Calculations with PBEsol in Quantum ESPRESSO gave maximum atomic spin moment and density of states near the Fermi level for 12 crystals that contain chromium. The table collects the results.

| crystal | max. spin moment of an atom (μB) | DOS within 0.2 eV of the Fermi level (states/eV per atom) |
|---|---|---|
| Cr3Te2Se (P-6m2) | 3.7 | 0.45 |
| NbCrSe2 (P-6m2) | 3.4 | 0.40 |
| MnCr4FeB4 (P4/m) | 1.5 | 0.77 |
| CrNi3 (I4/mmm) | 1.2 | 0.95 |
| Nb2CrN3 (I4/mmm) | 2.2 | 0.50 |
| Cr3Fe3Ge2 (Amm2) | 2.0 | 0.89 |
| Ti4CrN5 (Immm) | 1.8 | 0.42 |
| MnCrTe2 (P-3m1) | 3.7 | 0.62 |
| CrCo2Si (Heusler) | 1.9 | 0.56 |
| Ta2CrCN2 (Imm2) | 1.3 | 0.40 |
| ZrTi3CrN5 (I4mm) | 2.0 | 0.37 |
| CrS (NiAs type) | 2.1 | 0.77 |

The density of states near the Fermi level does not follow the maximum atomic spin moment in any clear way here. Not every crystal listed here is known to be makeable. Some exist only as calculated structures.